Computed with PBEsol (VASP): surface energy, minimum direct gap and mean nearest-neighbour distance for 15 films that contain mercury.

| crystal | crystal structure | film | surface energy (J/m²) | minimum direct gap (eV) | mean nearest-neighbour distance (Å) |
|---|---|---|---|---|---|
| K2HgO2(100) | I4/mmm | 3.9 Å | 0.270 | 1.911 | 2.181 |
| Zn4HgTe5(11-20) | R3m | 4.4 Å | 0.235 | 2.014 | 2.579 |
| HgPbS2(11-20) | R3m | 8.2 Å | 0.225 | 1.554 | 2.533 |
| MgHg2S3(11-20) | P3m1 | 4.1 Å | 0.295 | 1.828 | 2.418 |
| Na4HgP2(11-20) | R-3m | 9.9 Å | 0.395 | 0.850 | 2.631 |
| CdHg4S5(100) | Imm2 | 8.3 Å | 0.261 | 0.868 | 2.477 |
| Hg2AsI(11-20) | R3m | 6.7 Å | 0.108 | 1.574 | 2.589 |
| CdHgSeS(11-20) | P3m1 | 4.2 Å | 0.215 | 1.812 | 2.478 |
| Hg5Se4S(11-20) | R3m | 4.3 Å | 0.156 | 1.146 | 2.547 |
| HgTe(100) | zinc blende | 11.5 Å | 0.190 | 0.373 | 2.780 |
| MgHgTe2(11-20) | R3m | 4.6 Å | 0.233 | 1.937 | 2.730 |
| HgZnTe2(11-20) | R3m | 4.4 Å | 0.188 | 1.736 | 2.615 |
| Mg4HgTe5(100) | I-4 | 10.2 Å | 0.475 | 1.698 | 2.752 |
| ZnCdHgTe3(11-20) | P3m1 | 6.7 Å | 0.247 | 1.272 | 2.684 |
| Hg5Te4S(100) | Imm2 | 9.1 Å | 0.163 | 0.674 | 2.663 |

The surface energy ranges from 0.108 J/m² for Hg2AsI(11-20) to 0.475 J/m² for Mg4HgTe5(100). The minimum direct gap says little about the surface energy here. Split the table: the 3 crystals that contain magnesium average 0.334 J/m² in surface energy, the others 0.221 J/m².